Listed in this table are 7 crystals that contain oxygen, together with their Young's modulus, entropy at 298 K and c-axis thermal expansion coefficient at 300 K. All values were calculated with PET-OMAD-S using UPET 0.3.1.

```
crystal  structure  Young's modulus (GPa)  entropy at 298 K (J/(K·mol of atoms))  c-axis thermal expansion coefficient at 300 K (×10⁻⁶/K)
SrHgO2        R-3m                  43.31                                   31.3                                                      2.2
LiIO3         P6_3                  72.01                                   21.6                                                     31.8
SnO2      I4_1/amd                 122.01                                   19.8                                                     15.9
GaAuO2    P6_3/mmc                 163.48                                   23.4                                                      5.3
LiAlO2        R-3m                 236.01                                   12.1                                                     12.5
LiTaO3      P6_322                 312.29                                   16.9                                                     12.1
TiO      NiAs type                 422.23                                   16.2                                                     −2.6
```

A tendency is apparent: the Young's modulus is mostly lower in those crystals where the entropy at 298 K is higher. Compare GaAuO2 and LiIO3: the entropy at 298 K is higher for GaAuO2 (23.4 J/(K·mol of atoms) against 21.6 J/(K·mol of atoms)), whereas the Young's modulus of GaAuO2 is higher (163.48 GPa against 72.01 GPa). This does not follow the tendency. The highest Young's modulus in the table belongs to TiO (422.23 GPa). The lowest is that of SrHgO2 (43.31 GPa).